### Calculated defect formation energy and density of states near the Fermi level of point defects in crystals that contain copper

The following table gives the defect formation energy and density of states near the Fermi level of 15 point defects in crystals that contain copper, as calculated in VASP with PBEsol.

\begin{tabular}{lrrrr}
\hline
crystal & crystal structure & defect & defect formation energy (eV) & DOS within 0.4 eV of the Fermi level (states/eV per atom) \\
\hline
Cu2AuSn3 & C2/m & N interstitial, cell of 25 atoms & 2.18 & 0.4 \\
Al2CuPt & P4/mmm & Cu-on-Pt antisite, cell of 32 atoms & 1.66 & 0.3 \\
AlCoNiCu & I-4m2 & Ni vacancy, cell of 31 atoms & 1.37 & 1.1 \\
ZnCu7 & P2/m & Cu vacancy (site 3 of 5), cell of 31 atoms & 1.26 & 0.3 \\
Hf2Cu & I4/mmm & Cu-on-Hf antisite, −1\% biaxial strain in the (001) plane, cell of 27 atoms & 1.14 & 0.7 \\
Al8Cu3Pt & C222 & Al-on-Cu antisite (site 2 of 3), cell of 36 atoms & 0.77 & 0.4 \\
InCu3O2 & R-3m & In vacancy, cell of 23 atoms & 0.62 & 0.2 \\
Al3CuRu2 & P4/mmm & Al-on-Cu antisite, cell of 24 atoms & 0.38 & 0.4 \\
KCu4S3 & P4/mmm & Cu vacancy, cell of 31 atoms & 0.38 & 0.6 \\
AlCoCu2 & R-3m & Al vacancy, cell of 35 atoms & 0.32 & 0.7 \\
CuRh2N2Cl2 & R3m & Rh-on-Cu antisite (3-fold site), cell of 28 atoms & 0.30 & 0.5 \\
Al2CuAg & Pmmm & Ag vacancy, cell of 31 atoms & 0.29 & 0.3 \\
CoCuSn2 & P-3m1 & Cu-on-Co antisite, cell of 36 atoms & 0.02 & 0.6 \\
CuAuSb & Pmm2 & Au-on-Cu antisite (12-fold site), cell of 24 atoms & -0.02 & 0.3 \\
Al3CuIrMo3 & P3m1 & Ir-on-Cu antisite, cell of 32 atoms & -2.12 & 0.6 \\
\hline
\end{tabular}

Knowing the density of states near the Fermi level of a crystal in this table says little about its defect formation energy. The defect formation energy ranges from −2.12 eV for the Ir-on-Cu antisite in Al3CuIrMo3 to 2.18 eV for the N interstitial in Cu2AuSn3.